# Lattice thermal conductivity at 300 K and bulk modulus of crystals that contain arsenic

All values in the table are calculated results: the lattice thermal conductivity at 300 K and bulk modulus of 11 crystals that contain arsenic, obtained with PBEsol in VASP.

| crystal | structure | lattice thermal conductivity at 300 K (W/(m K)) | bulk modulus (GPa) |
|---|---|---|---|
| Al5As3P2 | R3m | 41.2 | 78 |
| TiCoAs | half-Heusler | 33.0 | 181 |
| Al4Sb3As | Amm2 | 27.5 | 57 |
| In3AsP2 | P-4m2 | 27.3 | 63 |
| In5As4P | Imm2 | 20.6 | 58 |
| GaInAs2 | P-4m2 | 17.7 | 61 |
| Ga2InAs3 | Imm2 | 17.6 | 63 |
| In4SbAs3 | Amm2 | 10.2 | 51 |
| Ga2InSb2As | I-4m2 | 9.0 | 52 |
| InAsS4 | I-4 | 1.5 | 18 |
| KNa2As | Heusler | 0.8 | 23 |

Most of the time, the crystals whose bulk modulus is higher are also the ones whose lattice thermal conductivity at 300 K is higher. Ga2InAs3 and Al4Sb3As depart from this pattern. The bulk modulus is higher for Ga2InAs3 (63 GPa) than for Al4Sb3As (57 GPa), yet the lattice thermal conductivity at 300 K of Ga2InAs3, at 17.6 W/(m K), is lower than the 27.5 W/(m K) found for Al4Sb3As. Of all the crystals in the table, Al5As3P2 has the highest lattice thermal conductivity at 300 K (41.2 W/(m K)) and KNa2As the lowest (0.8 W/(m K)). For the 3 crystals in the table that contain phosphorus, the mean lattice thermal conductivity at 300 K comes to 29.7 W/(m K). For all the others it is 14.7 W/(m K).